Calculations with r2SCAN in VASP give the density of states near the Fermi level and volume per atom of 8 crystals of three elements. The table collects the results. Unlike the other columns, the mean atomic mass requires no calculation. The formula determines it.

| crystal | structure | mean atomic mass (u) | DOS within 0.2 eV of the Fermi level (states/eV per atom) | volume per atom (Å³) |
|---|---|---|---|---|
| GeSn4C3 | Amm2 | 72.9 | 0.1 | 19.01 |
| PdPtSi | Amm2 | 109.9 | 0.2 | 14.35 |
| LaAu2Si2 | I4/mmm | 117.8 | 0.3 | 19.56 |
| TaVN2 | Imm2 | 65.0 | 0.1 | 9.77 |
| ScCuSn | half-Heusler | 75.7 | 0.1 | 19.89 |
| Al6CuRu2 | C2/m | 47.5 | 0.2 | 13.79 |
| GaPt6Pb | P4/mmm | 180.9 | 0.5 | 16.11 |
| Ga4Sb3N | P-43m | 82.3 | 0.4 | 23.56 |

The density of states near the Fermi level and the mean atomic mass tend to rise together. Where the density of states near the Fermi level is higher, the mean atomic mass is mostly higher too. Al6CuRu2 is an exception. Its density of states near the Fermi level is higher than that of ScCuSn (0.2 states/eV per atom against 0.1 states/eV per atom). Yet its mean atomic mass, 47.5 u, is lower than that of ScCuSn, 75.7 u.